# Mean nearest-neighbour distance and formation energy of crystals that contain palladium

This table contains calculated values of mean nearest-neighbour distance and formation energy for 7 crystals that contain palladium. All calculations were done in MACE 0.3.16 using MACE-MPA-0.

\begin{tabular}{lrrr}
\hline
crystal & structure & mean nearest-neighbour distance (Å) & formation energy (eV/atom) \\
\hline
AuPdSn4Sb4 & C222 & 2.864 & -0.0904 \\
Au2PdSn2Sb & P-4m2 & 2.845 & -0.0909 \\
FePd2Ir & Heusler & 2.691 & 0.2427 \\
La2CoPdSi4 & Amm2 & 2.551 & -0.7050 \\
Fe2Ni4PdPt & Pm & 2.548 & -0.1048 \\
CoPd2RuSi8 & P4mm & 2.415 & -0.2836 \\
Ba3PdO4 & I4/mmm & 2.339 & -2.0949 \\
\hline
\end{tabular}

Of all crystals in the table, AuPdSn4Sb4 has the largest mean nearest-neighbour distance, at 2.864 Å. Ba3PdO4 has the smallest, at 2.339 Å. A higher formation energy usually goes together with a larger mean nearest-neighbour distance in this table. This does not hold for FePd2Ir and AuPdSn4Sb4: FePd2Ir has the higher formation energy of the two, 0.2427 eV/atom compared with −0.0904 eV/atom, while its mean nearest-neighbour distance of 2.691 Å is smaller than the 2.864 Å of AuPdSn4Sb4.

These results do not indicate whether every listed crystal can be made. Some of the crystals exist only on paper.